### Computed densities of states near the Fermi level across crystals of three elements

This table brings together the densities of states near the Fermi level of 10 crystals of three elements. The numbers come from calculations with PBE in VASP. All calculations start from structures relaxed earlier with PBEsol. Unlike the other columns, the mean atomic mass is taken straight from the formula.

| crystal | structure | mean atomic mass (u) | DOS within 0.2 eV of the Fermi level (states/eV per atom) |
|---|---|---|---|
| HgGeSb2 | R3m | 129 | 0.320 |
| AuPdSn8 | C222 | 125 | 0.384 |
| CuAuSn8 | C222 | 121 | 0.455 |
| CuAgSn2 | Pmm2 | 102 | 0.365 |
| ZrWSe4 | P4/mmm | 98 | 0.936 |
| CoRu2Sn | Heusler | 95 | 1.607 |
| HfNi2Si2 | I4/mmm | 70 | 0.514 |
| MnFe2Ni3 | Pmmm | 57 | 1.052 |
| TaCrP8 | C2 | 48 | 0.257 |
| MgAl2Cu | Cmcm | 35 | 0.273 |

At the top of the range, the density of states near the Fermi level of CoRu2Sn is highest, at 1.607 states/eV per atom. At the bottom sits TaCrP8, with 0.257 states/eV per atom. There is no clear link between the density of states near the Fermi level and the mean atomic mass in these results.